The table below lists the mean nearest-neighbour distance and surface energy of 12 films with (0001) faces. All values were calculated with PET-MAD-S 1.6+D3(BJ) in UPET.

| crystal | crystal structure | film | mean nearest-neighbour distance (Å) | surface energy (J/m²) |
|---|---|---|---|---|
| WSi2(0001) | P6_222 | 4.4 Å | 2.515 | 2.541 |
| Ge3N4(0001) | P6_3/m | 7.7 Å | 1.787 | 2.462 |
| B6P(0001) | R-3m | 7.9 Å | 1.722 | 3.394 |
| Rh2O3(0001) | R-3c | 9.2 Å | 1.968 | 1.978 |
| MoSn2(0001) | P6_222 | 12.3 Å | 2.793 | 1.357 |
| Si3N4(0001) | P6_3/m | 4.4 Å | 1.659 | 3.338 |
| In2S3(0001) | R-3c | 11.6 Å | 2.553 | 0.338 |
| LuF3(0001) | P-3c1 | 6.8 Å | 2.234 | 0.786 |
| Al2O3(0001) | R-3c | 4.3 Å | 1.734 | 2.191 |
| Ga2O3(0001) | R-3c | 6.7 Å | 1.858 | 1.368 |
| Sc2O3(0001) | P-3m1 | 5.5 Å | 2.113 | 0.883 |
| AlGaO3(0001) | R-3 | 13.3 Å | 1.854 | 1.464 |

In general, the surface energy falls as the mean nearest-neighbour distance rises, though not in every case. The tendency does not hold for WSi2(0001) and Ga2O3(0001): WSi2(0001) has the larger mean nearest-neighbour distance, 2.515 Å against 1.858 Å, but a higher surface energy, 2.541 J/m² against 1.368 J/m². With mean nearest-neighbour distances of 2.515 Å and 2.553 Å, WSi2(0001) and In2S3(0001) are close in mean nearest-neighbour distance. In surface energy they are far apart, at 2.541 J/m² and 0.338 J/m². The mean nearest-neighbour distance ranges from 1.659 Å for Si3N4(0001) to 2.793 Å for MoSn2(0001).